The maximum atomic spin moments of 10 crystals of space group I-42m, calculated at the PBE level with VASP, are listed in the table. The values of the mean atomic mass are derived from the composition alone and are not results of the calculations.

```json
[
  {"crystal": "Ba2Mg17Co4", "mean atomic mass (u)": 40, "max. spin moment of an atom (μB)": 0.00},
  {"crystal": "Zr2NbCo", "mean atomic mass (u)": 84, "max. spin moment of an atom (μB)": 0.00},
  {"crystal": "MnAu4O4", "mean atomic mass (u)": 101, "max. spin moment of an atom (μB)": 0.63},
  {"crystal": "V4Ni8CuB2", "mean atomic mass (u)": 51, "max. spin moment of an atom (μB)": 0.91},
  {"crystal": "La7Co4Ni12", "mean atomic mass (u)": 83, "max. spin moment of an atom (μB)": 0.92},
  {"crystal": "Zn8Fe3Cu2", "mean atomic mass (u)": 63, "max. spin moment of an atom (μB)": 2.45},
  {"crystal": "In8Fe3Ni2", "mean atomic mass (u)": 93, "max. spin moment of an atom (μB)": 2.57},
  {"crystal": "Cr6Ni16Ge7", "mean atomic mass (u)": 61, "max. spin moment of an atom (μB)": 3.14},
  {"crystal": "Sr3Mn6Si2", "mean atomic mass (u)": 59, "max. spin moment of an atom (μB)": 3.35},
  {"crystal": "MnAl2Te4", "mean atomic mass (u)": 88, "max. spin moment of an atom (μB)": 4.16}
]
```

The maximum atomic spin moment and the mean atomic mass of the listed crystals do not appear to be correlated in any clear way. A close match in maximum atomic spin moment between V4Ni8CuB2 (0.91 μB) and La7Co4Ni12 (0.92 μB) is not reflected in the mean atomic mass, which amounts to 51 u and 83 u, respectively. When the crystals are divided according to whether they contain cobalt, mean maximum atomic spin moments of 0.31 μB (for the 3 that do) and 2.46 μB (for the others) are obtained.